Crystals of three elements: minimum direct gap, effective hole mass and effective electron mass

We calculated the minimum direct gap, effective hole mass and effective electron mass of 10 crystals of three elements with PBEsol, using GPAW, and the results are listed below.

| crystal | structure | minimum direct gap (eV) | hole mass (mₑ) | electron mass (mₑ) |
|---|---|---|---|---|
| ZrZnBr6 | R-3 | 2.145 | 0.7 | 0.9 |
| CuSbS2 | R3m | 1.155 | 0.3 | 0.7 |
| Si2PN3 | P2_1 | 2.264 | 0.8 | 0.5 |
| Hf3GeO8 | P2/m | 2.429 | 1.9 | 0.5 |
| Ca3SeO2 | P-3m1 | 1.648 | 0.5 | 0.5 |
| Mg2SnS3 | P-3m1 | 1.335 | 0.4 | 0.4 |
| SiSnC2 | R3m | 2.121 | 0.4 | 0.3 |
| KAgCl2 | P4/mmm | 2.702 | 0.8 | 0.3 |
| Al4As3P | I-42m | 1.344 | 0.3 | 0.3 |
| ZnCd2Te3 | Cmc2_1 | 0.778 | 0.2 | 0.1 |

Among these crystals, KAgCl2 has the largest minimum direct gap (2.702 eV) and ZnCd2Te3 the smallest (0.778 eV). Crystals with a larger minimum direct gap tend to have a larger effective hole mass as well, though not in every case. Compare SiSnC2 with Ca3SeO2: SiSnC2 has a larger minimum direct gap (2.121 eV versus 1.648 eV), and still its effective hole mass of 0.4 mₑ is smaller than the 0.5 mₑ of Ca3SeO2.